Calculated band gap, electron affinity and ionisation energy of films with (110) faces that contain tellurium

The following table collects band gap, electron affinity and ionisation energy for 15 films with (110) faces that contain tellurium. These are calculated values, obtained with HSE06@PBE using GPAW. These calculations start from structures that had been relaxed with PBE, not with the method used for the values themselves.

```
crystal         crystal structure                     film  band gap (eV)  electron affinity (eV)  ionisation energy (eV)
Hg3Te2Se(110)                   –  14 Å, Se at the surface            0.5                    5.01                     5.5
Hg3TeSe2(110)                   –   7 Å, Se at the surface            1.0                    4.82                     5.8
Li2Te(110)           antifluorite                   11.5 Å            3.3                    2.25                     5.6
ZnTe(110)             zinc blende                   19.7 Å            2.2                    3.46                     5.6
LiInTe2(110)                I-42d                   13.8 Å            2.3                    3.76                     6.1
BaTe(110)               rock salt                   12.5 Å            2.0                    2.36                     4.3
Na2Li4Te3(110)                  –   8 Å, Li at the surface            2.8                    2.71                     5.5
MgZnTe2(110)               Pmc2_1                   11.6 Å            2.7                    3.28                     6.0
CdTe(110)             zinc blende                    7.0 Å            2.1                    3.61                     5.7
Cd5Te3Se2(110)                  –  12 Å, Se at the surface            1.6                    4.26                     5.8
AgInTe2(110)                I-42d                    7.0 Å            1.7                    4.03                     5.7
MgTe(110)             zinc blende                    9.2 Å            3.3                    3.03                     6.3
Cd2TeSe(110)                    –   9 Å, Se at the surface            1.7                    4.21                     5.9
Na2Ag4Te3(110)                  –   8 Å, Ag at the surface            1.0                    4.83                     5.8
SnPbTe2(110)               P4/mmm                   13.0 Å            1.1                    3.33                     4.4
```

Although MgZnTe2(110) and SnPbTe2(110) differ little in electron affinity (3.28 eV against 3.33 eV), their band gaps are clearly apart: 2.7 eV against 1.1 eV. There is a tendency in the table for the band gap to be smaller where the electron affinity is larger. The tendency is not without exceptions. Compare LiInTe2(110) with BaTe(110): the electron affinity of LiInTe2(110), 3.76 eV, is larger than the 2.36 eV of BaTe(110), and yet the band gap of LiInTe2(110), 2.3 eV, is larger than that of BaTe(110), 2.0 eV.